### Density of states near the Fermi level and volume per atom for a set of crystals of space group C2/m

The density of states near the Fermi level and volume per atom of 12 crystals of space group C2/m were calculated with r2SCAN in the unnamed code, and the results are collected in the following table. The mean atomic mass is included for reference. It is derived from the formula rather than from the calculations.

```json
[
  {"crystal": "Ba2PbBiS6", "DOS within 0.2 eV of the Fermi level (states/eV per atom)": 0.390, "mean atomic mass (u)": 88.32, "volume per atom (Å³)": 27.95},
  {"crystal": "In3Cu2", "DOS within 0.2 eV of the Fermi level (states/eV per atom)": 0.346, "mean atomic mass (u)": 94.31, "volume per atom (Å³)": 19.41},
  {"crystal": "HfTi2", "DOS within 0.2 eV of the Fermi level (states/eV per atom)": 0.925, "mean atomic mass (u)": 91.41, "volume per atom (Å³)": 19.01},
  {"crystal": "Ni3Se4", "DOS within 0.2 eV of the Fermi level (states/eV per atom)": 0.553, "mean atomic mass (u)": 70.28, "volume per atom (Å³)": 16.62},
  {"crystal": "Pd5Si3Ge2", "DOS within 0.2 eV of the Fermi level (states/eV per atom)": 0.328, "mean atomic mass (u)": 76.16, "volume per atom (Å³)": 15.81},
  {"crystal": "Ti2Mo5", "DOS within 0.2 eV of the Fermi level (states/eV per atom)": 0.820, "mean atomic mass (u)": 82.21, "volume per atom (Å³)": 15.69},
  {"crystal": "AlCuAg", "DOS within 0.2 eV of the Fermi level (states/eV per atom)": 0.228, "mean atomic mass (u)": 66.13, "volume per atom (Å³)": 14.56},
  {"crystal": "ZrHfCo4Si4", "DOS within 0.2 eV of the Fermi level (states/eV per atom)": 0.434, "mean atomic mass (u)": 61.78, "volume per atom (Å³)": 13.17},
  {"crystal": "Al2NiRh", "DOS within 0.2 eV of the Fermi level (states/eV per atom)": 0.541, "mean atomic mass (u)": 53.89, "volume per atom (Å³)": 13.08},
  {"crystal": "NbCo4Mo", "DOS within 0.2 eV of the Fermi level (states/eV per atom)": 0.738, "mean atomic mass (u)": 70.76, "volume per atom (Å³)": 12.75},
  {"crystal": "Hf2TiNbC4", "DOS within 0.2 eV of the Fermi level (states/eV per atom)": 0.210, "mean atomic mass (u)": 68.22, "volume per atom (Å³)": 11.58},
  {"crystal": "Ni2Cu5", "DOS within 0.2 eV of the Fermi level (states/eV per atom)": 0.491, "mean atomic mass (u)": 62.16, "volume per atom (Å³)": 11.09}
]
```

The largest volume per atom in the table belongs to Ba2PbBiS6 (27.95 Å³), the smallest volume per atom to Ni2Cu5 (11.09 Å³). Volume per atom and mean atomic mass are positively correlated in this set: crystals whose volume per atom is larger mostly have a higher mean atomic mass. AlCuAg and NbCo4Mo run counter to this tendency. With 14.56 Å³, AlCuAg has a larger volume per atom than NbCo4Mo with 12.75 Å³, but a lower mean atomic mass: 66.13 u compared with 70.76 u. The tendency is also not followed by ZrHfCo4Si4 relative to Hf2TiNbC4. The volume per atom is larger for ZrHfCo4Si4 (13.17 Å³) than for Hf2TiNbC4 (11.58 Å³), whereas the mean atomic mass is lower for ZrHfCo4Si4 (61.78 u) than for Hf2TiNbC4 (68.22 u).